# Computed distance to the site's neighbours and change in volume per atom, tungsten-doped crystals

For 13 tungsten-doped crystals, the table gives the distance to the site's neighbours and change in volume per atom as calculated with PET-MAD-S 1.6 in UPET.

```
crystal   crystal structure                                                               defect  mean distance to neighbours (Å)  change in volume (%)
Ta2Mo2CN              I-4m2                                            W-doped, cell of 30 atoms                             2.13                 -0.05
TiMoN2             P6_3/mmc                                            W-doped, cell of 32 atoms                             2.17                 -0.11
TaVC2                  R-3m                                            W-doped, cell of 28 atoms                             2.18                 -0.27
TaNbCN                 R-3m                                            W-doped, cell of 32 atoms                             2.21                 -0.60
TaNb2N3               P-6m2  W-doped, +1.5% biaxial strain in the (0001) plane, cell of 24 atoms                             2.21                 -0.49
ZrHfCN                  R3m                                            W-doped, cell of 28 atoms                             2.26                 -1.14
ReB2               P6_3/mmc                                            W-doped, cell of 24 atoms                             2.26                  0.67
Nb2AsP                   Pc                                            W-doped, cell of 32 atoms                             2.55                 -0.65
NbAs                 I4_1md                                            W-doped, cell of 36 atoms                             2.59                 -0.55
TiSi2                  Cmcm                                            W-doped, cell of 30 atoms                             2.66                 -0.39
VIr3             Cu3Au type                                            W-doped, cell of 32 atoms                             2.72                  0.64
Mo                      bcc                                            W-doped, cell of 32 atoms                             2.74                  0.06
Ti3Al              P6_3/mmc                                            W-doped, cell of 24 atoms                             2.85                 -0.50
```

The distance to the site's neighbours does not follow the change in volume per atom in any clear way here. For the 5 crystals that contain nitrogen, the mean distance to the site's neighbours is 2.20 Å. For all others it is 2.57 Å.